**Calculated band gap and formation energy for crystals that contain aluminium**

For 8 crystals that contain aluminium, the table reports the band gap and formation energy. These are calculated values: Quantum ESPRESSO 7.5 was used with PBEsol throughout. The mean atomic mass in the table is not a result of the calculations. It follows directly from the chemical formula. The calculations say nothing about whether all of these crystals can be made, and a few of them exist only on paper.

| crystal | structure | band gap (eV) | formation energy (eV/atom) | mean atomic mass (u) |
|---|---|---|---|---|
| Al2Cd3HgPd2 | Pm | 0.000 | -0.255 | 101 |
| AlGa4Sb3P2 | R3m | 0.000 | -0.157 | 73 |
| LaAl3Pd2 | P6/mmm | 0.000 | -0.843 | 72 |
| AlGa3As2P2 | P-4m2 | 1.148 | -0.394 | 56 |
| AlGa2In2P5 | Cm | 1.338 | -0.348 | 55 |
| Al3InSbN3 | Pm | 0.000 | -0.519 | 45 |
| YScAl2O6 | P2_1/c | 3.256 | -3.163 | 28 |
| VAlO4 | Cmcm | 3.155 | -2.671 | 24 |

In most cases, a crystal whose mean atomic mass is higher has a band gap that is smaller, although there are exceptions. AlGa3As2P2 and Al3InSbN3 go against this tendency. The mean atomic mass of AlGa3As2P2 (56 u) is higher than that of Al3InSbN3 (45 u), yet its band gap (1.148 eV) is larger than the band gap of Al3InSbN3 (0.000 eV).